# Transverse speed of sound and minimum optical phonon frequency of crystals that contain aluminium

The table below lists transverse speed of sound and minimum optical phonon frequency for 8 crystals that contain aluminium, calculated with GFN1-xTB in tblite.

```
crystal           transverse speed of sound (km/s)  min. optical phonon at Γ (cm⁻¹)
Al6GaAs6N (Cm)                               2.683                            46.69
Al3Ga4As7 (Cm)                               2.523                            50.70
Al3Ga5As4P4 (Cm)                             2.858                            54.37
AlB5As2P4 (Cm)                               5.101                           132.00
Al8GaInP10 (Cm)                              3.614                            54.31
Al3AsP2 (Cc)                                 3.544                            72.50
AlGa6As5N2 (Cm)                              2.561                            49.59
Al4As3P (I-42m)                              2.961                            67.48
```

Minimum optical phonon frequency ranges from 46.69 cm⁻¹ for Al6GaAs6N to 132.00 cm⁻¹ for AlB5As2P4. Minimum optical phonon frequency tends to follow transverse speed of sound: the entries with a higher transverse speed of sound mostly show a higher minimum optical phonon frequency. Al6GaAs6N goes against this: its transverse speed of sound is higher than that of Al3Ga4As7 (2.683 km/s against 2.523 km/s), yet its minimum optical phonon frequency is lower (46.69 cm⁻¹ against 50.70 cm⁻¹). Splitting the table, the 5 crystals that contain gallium average 51.13 cm⁻¹ in minimum optical phonon frequency, against 90.66 cm⁻¹ for all others.